Distance to the site's neighbours and substitution energy in aluminium-doped crystals that contain silicon

Calculated with r2SCAN in the unnamed plane-wave code: distance to the site's neighbours and substitution energy of 17 aluminium-doped crystals that contain silicon.

```
crystal    crystal structure                      defect  mean distance to neighbours (Å)  substitution energy (eV)
MoSiC                   I4mm  Al-doped, cell of 27 atoms                             2.56                    −2.404
HfSiC2                  P3m1  Al-doped, cell of 32 atoms                             2.06                     0.997
Si9Ge                    R3m  Al-doped, cell of 40 atoms                             2.43                     0.953
Pt2SiGe                   Pm  Al-doped, cell of 32 atoms                             2.66                    −1.461
Ir4SiGe3                  R3  Al-doped, cell of 32 atoms                             2.80                    −0.757
ThRhSi3                 I4mm  Al-doped, cell of 25 atoms                             2.53                    −0.250
NbReSi                 P-62m  Al-doped, cell of 27 atoms                             2.47                     0.696
SiGe4Sn3               P-43m  Al-doped, cell of 32 atoms                             2.49                    −0.024
Si3Sn2                  R-3m  Al-doped, cell of 30 atoms                             2.55                    −0.521
WSiGe                     Cm  Al-doped, cell of 45 atoms                             2.67                    −0.879
W3MoSi8                 Cmmm  Al-doped, cell of 36 atoms                             2.64                     0.015
Si5Ge3Sn6                 Cm  Al-doped, cell of 28 atoms                             2.63                     0.011
MoSi3C4                 P3m1  Al-doped, cell of 32 atoms                             1.99                     0.809
MgZnSiO4                Imma  Al-doped, cell of 56 atoms                             1.94                     0.468
TiTa2Si2              P4/mbm  Al-doped, cell of 30 atoms                             2.63                     0.892
WMoSi2Ge2               Cmmm  Al-doped, cell of 36 atoms                             2.67                    −0.728
HfNi2Si2              I4/mmm  Al-doped, cell of 25 atoms                             2.40                     1.014
```

The distance to the site's neighbours ranges from 1.94 Å for Al-doped MgZnSiO4 to 2.80 Å for Al-doped Ir4SiGe3. Mostly, the substitution energy is lower in crystals whose distance to the site's neighbours is larger. Against the trend, Al-doped TiTa2Si2 has a larger distance to the site's neighbours than Al-doped SiGe4Sn3, 2.63 Å against 2.49 Å, and a substitution energy that is higher, 0.892 eV against −0.024 eV. Also against the tendency: Al-doped Si9Ge has a larger distance to the site's neighbours than Al-doped MgZnSiO4 (2.43 Å and 1.94 Å), while its substitution energy is higher (0.953 eV and 0.468 eV). Averaged over the 3 crystals that contain carbon, the distance to the site's neighbours comes to 2.20 Å. Over the others it comes to 2.54 Å. All defects here are neutral, and atoms are exchanged with the pure elements.